This file covers 13 crystals of space group Cm. Their effective electron mass and band gap are results of calculations with PBE in GPAW 26.7.0, not measured values. The crystal structures were relaxed beforehand with PBEsol.

```
crystal        electron mass (mₑ)  band gap (eV)
Na3LiC2O6                   0.676          4.053
Sc3AlO6                     1.614          3.739
In2SiGeO7                   0.302          2.567
NaLuC4                      0.859          2.200
K3TaNb2O9                   0.500          2.049
Si3PbC4                     0.471          1.563
Zn4Be2TeSe3S2               0.174          1.474
AlIn3O6                     0.198          1.200
Al5Sb2As2P                  0.343          0.997
AlGa2As3                    0.058          0.847
Cu4I3Cl                     0.163          0.668
Al3InB2P6                   0.350          0.459
Al2In3SbAs4                 0.032          0.337
```

Sc3AlO6 shows the largest effective electron mass in the set, 1.614 mₑ, while Al2In3SbAs4 shows the smallest, 0.032 mₑ. The effective electron mass and the band gap broadly increase together: where the effective electron mass is larger, the band gap is usually larger. One case that departs from this is Al3InB2P6, whose effective electron mass of 0.350 mₑ exceeds the 0.174 mₑ of Zn4Be2TeSe3S2, while its band gap of 0.459 eV is smaller than the 1.474 eV of Zn4Be2TeSe3S2.